Calculated defect formation energy and gap between filled and empty levels for germanium vacancies in crystals that contain oxygen

Below are the defect formation energy and gap between filled and empty levels of 10 germanium vacancies in crystals that contain oxygen. Each value comes from an r2SCAN calculation carried out in VASP.

| crystal | crystal structure | defect | defect formation energy (eV) | gap between filled and empty levels (eV) |
|---|---|---|---|---|
| SiGeO4 | P2_1/c | Ge vacancy, cell of 35 atoms | 11.9 | 0.000 |
| ZrHfGe2O8 | I-4 | Ge vacancy (site 1 of 2), cell of 23 atoms | 11.1 | 1.194 |
| SiGe3O8 | P2/m | Ge vacancy (site 2 of 2), cell of 47 atoms | 12.4 | 0.248 |
| Ti3GeO8 | C2/m | Ge vacancy, cell of 47 atoms | 11.5 | 0.000 |
| TiGeO4 | P-42_1m | Ge vacancy, cell of 23 atoms | 11.2 | 0.144 |
| HfGeO4 | I4_1/a | Ge vacancy, cell of 23 atoms | 11.0 | 1.253 |
| Cd2GeSnO6 | R3 | Ge vacancy, cell of 39 atoms | 12.2 | 0.096 |
| SiGe2SnO8 | Imm2 | Ge vacancy (site 2 of 2), cell of 35 atoms | 11.6 | 0.000 |
| HfGe2SnO8 | I-4 | Ge vacancy (site 1 of 2), cell of 23 atoms | 10.6 | 1.362 |
| YTaGe2O8 | I-4m2 | Ge vacancy (site 2 of 2), cell of 35 atoms | 10.4 | 1.183 |

A mean gap between filled and empty levels of 1.270 eV belongs to the 3 crystals that contain hafnium, and one of 0.239 eV to all the others. Crystals with a larger gap between filled and empty levels tend to have a lower defect formation energy.

Not every pair fits, however. Compared with the Ge vacancy in Ti3GeO8, the Ge vacancy in SiGe3O8 has the larger gap between filled and empty levels, 0.248 eV against 0.000 eV, and still its defect formation energy of 12.4 eV is higher than the 11.5 eV of the Ge vacancy in Ti3GeO8. Another counterexample follows from comparing the Ge vacancy in HfGeO4 with the Ge vacancy in YTaGe2O8. Although the gap between filled and empty levels of the Ge vacancy in HfGeO4 is larger (1.253 eV against 1.183 eV), the defect formation energy of the Ge vacancy in HfGeO4 is higher, with 11.0 eV compared with 10.4 eV for the Ge vacancy in YTaGe2O8. Here the defects carry no charge, and the energies refer to exchanging atoms with the pure elements.